This table gathers calculated density of states near the Fermi level, density and mean nearest-neighbour distance for 13 crystals that contain tin. The calculations were done in SIESTA with PBE. We list the mean atomic mass for reference. It is worked out from the formula, not from the calculations.

\begin{tabular}{lrrrrr}
\hline
crystal & structure & mean atomic mass (u) & DOS within 0.2 eV of the Fermi level (states/eV per atom) & density (g/cm³) & mean nearest-neighbour distance (Å) \\
\hline
Ge4SnC3 & P3m1 & 55.66 & 0.21 & 5.576 & 2.01 \\
ZrSnS4 & Cmmm & 56.36 & 0.13 & 3.877 & 2.55 \\
Zn6AlSn & R-3m & 67.25 & 0.32 & 6.497 & 2.64 \\
TaSnS4 & Cmmm & 71.32 & 0.31 & 5.138 & 2.48 \\
NiCu4AgSn2 & R3m & 82.27 & 0.33 & 8.942 & 2.62 \\
CuAuSi4Sn4 & C2 & 84.77 & 0.32 & 6.493 & 2.58 \\
Ge2Sn3C & I-4m2 & 85.57 & 0.17 & 5.554 & 2.51 \\
Cu2AgSn & F-43m & 88.42 & 0.23 & 8.975 & 2.77 \\
In3Ni2Cu2Sn & Pmm2 & 88.46 & 0.50 & 8.332 & 2.62 \\
Co3Ag3Sn2 & Pmm2 & 92.23 & 1.05 & 9.210 & 2.66 \\
In3Cu2Au2Sn & Pmm2 & 123.03 & 0.33 & 10.069 & 2.75 \\
HfSnPbC & P3m1 & 129.10 & 0.58 & 9.620 & 2.48 \\
HfPdSn & half-Heusler & 134.54 & 0.73 & 9.484 & 2.84 \\
\hline
\end{tabular}

As a rule of thumb for this table, the density of states near the Fermi level is higher in crystals whose density is higher. Not every pair fits. In3Cu2Au2Sn has a density of 10.069 g/cm³ and Co3Ag3Sn2 one of 9.210 g/cm³, so the density of In3Cu2Au2Sn is higher, but the density of states near the Fermi level of In3Cu2Au2Sn is lower: 0.33 states/eV per atom, compared with 1.05 states/eV per atom for Co3Ag3Sn2. Likewise, Cu2AgSn has a higher density than Zn6AlSn (8.975 g/cm³ and 6.497 g/cm³, respectively), while its density of states near the Fermi level is lower (0.23 states/eV per atom against 0.32 states/eV per atom).